Listed below are 15 point defects in crystals that contain oxygen, each with its distance to the site's neighbours and substitution energy as calculated with LDA in VASP 6.6.1.

```
crystal    crystal structure                                                              defect  mean distance to neighbours (Å)  substitution energy (eV)
SrCaO2                  R-3m                                          As-doped, cell of 28 atoms                           2.7412                     7.709
WO3                   P4/nmm  P-doped, −0.8% biaxial strain in the (001) plane, cell of 32 atoms                           2.2005                     7.042
SiO2                P4_2/mnm                                          As-doped, cell of 24 atoms                           1.9190                     6.959
GaIn3O6                   R3                                          Hg-doped, cell of 40 atoms                           2.2462                     5.715
MnCr2O4               I4_1md                                          Sn-doped, cell of 28 atoms                           2.0842                     2.619
Al2O3                   C2/m                                          Zr-doped, cell of 30 atoms                           2.0256                     2.548
Mg7ZnO8                 Cmmm                                           F-doped, cell of 32 atoms                           2.1955                     2.502
HfGeO4                  Cmmm                                          In-doped, cell of 24 atoms                           2.1404                     1.861
AlGa2InO6                 R3                                          Sn-doped, cell of 40 atoms                           2.1681                     1.523
AlIn3O6                   R3                                          Sn-doped, cell of 40 atoms                           2.1041                     0.862
BaTiO3      cubic perovskite                                          Nb-doped, cell of 40 atoms                           1.9805                     0.723
MgZn5O6                   R3                                          Li-doped, cell of 48 atoms                           1.9408                     0.623
KLiMnO2                 C2/m                                          Fe-doped, cell of 30 atoms                           1.9861                     0.346
PbO2                    Pbcn                                          In-doped, cell of 24 atoms                           2.1564                     0.179
Ba2ScNbO6              Fm-3m                                          La-doped, cell of 30 atoms                           2.8043                    −0.145
```

Across the table, the substitution energy is highest for As-doped SrCaO2 (7.709 eV) and lowest for La-doped Ba2ScNbO6 (−0.145 eV). Judging from this table, the substitution energy says little about the distance to the site's neighbours. All defects considered here are neutral, with energies given for atoms exchanged with the pure elements.